The table lists the density and longitudinal speed of sound of 13 crystals of space group Pnnm, calculated with PBEsol in GPAW.

| crystal | density (g/cm³) | longitudinal speed of sound (km/s) |
|---|---|---|
| FeP2 | 5.3 | 8.937 |
| RuP2 | 6.3 | 7.996 |
| OsP2 | 9.6 | 6.838 |
| FeAs2 | 7.7 | 6.483 |
| RuAs2 | 8.4 | 6.201 |
| FeSe2 | 7.4 | 6.101 |
| RuSe2 | 8.0 | 5.787 |
| OsAs2 | 11.2 | 5.646 |
| OsSe2 | 10.6 | 5.268 |
| PtGe2 | 10.8 | 4.402 |
| InS | 5.3 | 3.418 |
| LiAuS2 | 5.9 | 3.121 |
| InSe | 6.4 | 3.052 |

The 3 crystals that contain osmium have a mean density of 10.5 g/cm³, the others a mean of 7.2 g/cm³. The values show no systematic dependence of the density on the longitudinal speed of sound.